The table below lists the density of states near the Fermi level and work function of 7 films with (0001) faces, all calculated with PBE+SOC in GPAW. All structures were first relaxed with PBE and then used as they were.

| crystal | film | DOS within 0.2 eV of the Fermi level (states/eV per atom) | work function (eV) |
|---|---|---|---|
| K(0001) | 8 Å, K at the surface | 0.77 | 2.45 |
| Rb(0001) | 8 Å, Rb at the surface | 0.77 | 2.26 |
| Na(0001) | 8 Å, Na at the surface | 0.81 | 2.65 |
| Cs(0001) | 8 Å, Cs at the surface | 1.26 | 2.07 |
| Zr(0001) | 8 Å, Zr at the surface | 1.37 | 3.48 |
| ZrTa(0001) | 8 Å, Ta at the surface | 1.61 | 4.32 |
| LaY2(0001) | 9 Å, Y at the surface | 2.49 | 3.30 |

On the whole, the density of states near the Fermi level is higher in crystals whose work function is larger, although not in every case. One exception is K(0001): its work function of 2.45 eV is larger than that of Cs(0001) (2.07 eV), but its density of states near the Fermi level, 0.77 states/eV per atom, is lower than the 1.26 states/eV per atom of Cs(0001).